## Density and mean nearest-neighbour distance of crystals of three elements

The density and mean nearest-neighbour distance tabulated here were calculated for 16 crystals of three elements. The calculations used CHGNet 0.3.0+D3(BJ) and were run in the chgnet package. Of the quantities tabulated, only the mean atomic mass is obtained from the formula rather than calculated.

```
crystal                     mean atomic mass (u)  density (g/cm³)  mean nearest-neighbour distance (Å)
AlCuS2 (P1)                                38.66              3.6                                2.229
Hf3SnO8 (P3m1)                             65.18              3.6                                1.931
AlInP2 (P3m1)                              50.94              3.8                                2.419
Al4GaAs5 (Imm2)                            55.23              4.1                                2.439
CaCdBr4 (C2/m)                             78.68              4.2                                2.809
CsPbBr3 (cubic perovskite)                115.96              4.6                                3.223
Ga2AsP (Cm)                                61.34              4.8                                2.369
MgZn5O6 (P3m1)                             37.27              5.1                                1.985
AlGa2N3 (P3m1)                             34.74              5.2                                1.919
ZrHf2S6 (R-3)                              71.17              5.3                                2.536
Sc2InN3 (C2/m)                             41.13              5.9                                2.234
LiAgTe (half-Heusler)                      80.80              6.0                                2.800
ZnPbI4 (P3m1)                             130.03              6.1                                3.041
HfGe3O8 (P2/m)                             43.70              7.0                                1.925
HfBrN (Pmmn)                               90.80              7.2                                2.307
ZnWO4 (C2/c)                               52.20              7.3                                1.880
```

In this table the mean atomic mass and the density vary without any obvious connection to one another. If the table is divided according to whether the crystals contain aluminium, the 4 that do have a mean density of 4.2 g/cm³ and the rest 5.6 g/cm³.